For 7 crystals of space group Amm2, maximum atomic spin moment, density of states near the Fermi level, volume per atom and formation energy were computed using PBE in Quantum ESPRESSO 7.5, and the results are collected below.

```
crystal	max. spin moment of an atom (μB)	DOS within 0.2 eV of the Fermi level (states/eV per atom)	volume per atom (Å³)	formation energy (eV/atom)
Mn3Ru3Ge2	2.627	0.9	13.41	-0.02
Mn3Co3Ge2	1.970	1.1	11.83	-0.05
Ti2TaCo3Ge3	0.534	0.8	13.89	-0.50
Al3CoCuRu	0.432	0.4	12.85	-0.50
Zr3VCN3	0.652	0.4	11.56	-1.35
IrWO5	0.000	0.3	13.37	-1.36
Hf3VCN3	0.796	0.4	11.29	-1.38
```

Between IrWO5 (0.3 states/eV per atom) and Mn3Co3Ge2 (1.1 states/eV per atom) lies the whole spread of density of states near the Fermi level in this table. Crystals with a higher formation energy mostly have a higher density of states near the Fermi level as well, though not in every case.

Not every pair fits. Mn3Ru3Ge2 has -0.02 eV/atom for the formation energy and Mn3Co3Ge2 has -0.05 eV/atom, but the density of states near the Fermi level of Mn3Ru3Ge2 (0.9 states/eV per atom) is lower than that of Mn3Co3Ge2 (1.1 states/eV per atom). Splitting the table, the 3 crystals that contain germanium give a mean density of states near the Fermi level of 0.9 states/eV per atom, and the remaining ones 0.4 states/eV per atom. Measured volumes are usually slightly smaller than those from PBE. Densities from it are thus slightly too low.